**Crystals of three elements: band gaps**

The rows hold 11 crystals of three elements. Their band gaps are calculated values, obtained with LDA in Elk 10.4.9. The geometries come from an earlier relaxation with rVV10. Mean atomic masses follow from the formulas. They are not results of the calculations. Calculated with LDA, band gaps tend to come out smaller than in measurements.

| crystal | band gap (eV) | mean atomic mass (u) |
|---|---|---|
| W2Te3Se (P3m1) | 0.68 | 138.24 |
| ZnPbTe2 (P6_3mc) | 0.46 | 131.94 |
| PtSnSe4 (P-3m1) | 0.00 | 104.95 |
| NbWSe4 (P-6m2) | 0.00 | 98.77 |
| GeSnSe2 (Pmc2_1) | 0.59 | 87.32 |
| MoTeS (P3m1) | 0.00 | 85.20 |
| AlInAs2 (P-3m1) | 0.00 | 72.91 |
| Ge4Se3S (Pm) | 0.93 | 69.94 |
| ZrSeS (P3m1) | 0.50 | 67.42 |
| SiGe2C (P-6m2) | 0.00 | 46.34 |
| GeSiC2 (P-6m2) | 1.50 | 31.18 |

Across these rows, mean atomic mass and band gap vary without a clear pattern. The mean band gap is 0.76 eV for the 4 crystals that contain germanium, and 0.23 eV for the rest.